The following table holds the Drude plasma energy and density of states near the Fermi level of 9 crystals of space group P4/mmm that contain indium. Each value was obtained from a PBEsol calculation in VASP 6.6.1.

```
crystal  Drude plasma energy (eV)  DOS within 0.2 eV of the Fermi level (states/eV per atom)
In5Ag                        9.27                                                      0.415
InAg2Au                      8.38                                                      0.290
In4CuAu                      7.42                                                      0.335
In4NiAu                      7.08                                                      0.371
InAgPt2                      4.38                                                      0.249
Nb3In                        4.01                                                      0.629
Ti2InW                       3.79                                                      0.665
InMo3                        3.63                                                      0.658
Ti3In                        3.42                                                      1.688
```

The density of states near the Fermi level ranges from 0.249 states/eV per atom for InAgPt2 to 1.688 states/eV per atom for Ti3In. Crystals with a higher density of states near the Fermi level tend to have a lower Drude plasma energy. One exception is In5Ag. Its density of states near the Fermi level of 0.415 states/eV per atom exceeds the 0.249 states/eV per atom of InAgPt2, but its Drude plasma energy (9.27 eV) is higher than that of InAgPt2 (4.38 eV).